# Calculated volume per atom, elastic constant C11, Poisson's ratio and elastic constant C44 for crystals that contain tungsten

Recorded below are the volume per atom, elastic constant C11, Poisson's ratio and elastic constant C44 of 10 crystals that contain tungsten. Every value was calculated with SevenNet-0 using SevenNet 0.13.0.

| crystal | structure | volume per atom (Å³) | C11 (GPa) | Poisson's ratio | C44 (GPa) |
|---|---|---|---|---|---|
| WPb2TeO8 | I-4 | 15.80 | 99.01 | 0.373 | 17 |
| NbCo3Rh3W | P-4m2 | 13.48 | 246.40 | 0.391 | 66 |
| Co3Rh3WMo | P-4m2 | 13.23 | 247.55 | 0.407 | 78 |
| TaCuW2 | P4mm | 15.48 | 258.44 | 0.436 | 45 |
| Ta3WMo2 | P4/mmm | 17.00 | 300.12 | 0.417 | 39 |
| WN | wurtzite | 11.95 | 367.62 | 0.433 | 8 |
| WSiC2 | P-4m2 | 11.52 | 377.48 | 0.410 | 36 |
| TiNbWN3 | P3m1 | 10.39 | 418.99 | 0.402 | 98 |
| Hf4WC5 | R-3m | 12.07 | 433.21 | 0.303 | 159 |
| WN | WC type | 10.40 | 552.22 | 0.387 | 52 |

On the whole, the volume per atom is smaller where the elastic constant C11 is higher. The tendency fails for Ta3WMo2 relative to NbCo3Rh3W: the elastic constant C11 is higher for Ta3WMo2 (300.12 GPa, as against 246.40 GPa), whereas the volume per atom is larger (17.00 Å³, as against 13.48 Å³). Of the crystals in the table, Ta3WMo2 has the largest volume per atom, at 17.00 Å³, and TiNbWN3 the smallest, at 10.39 Å³.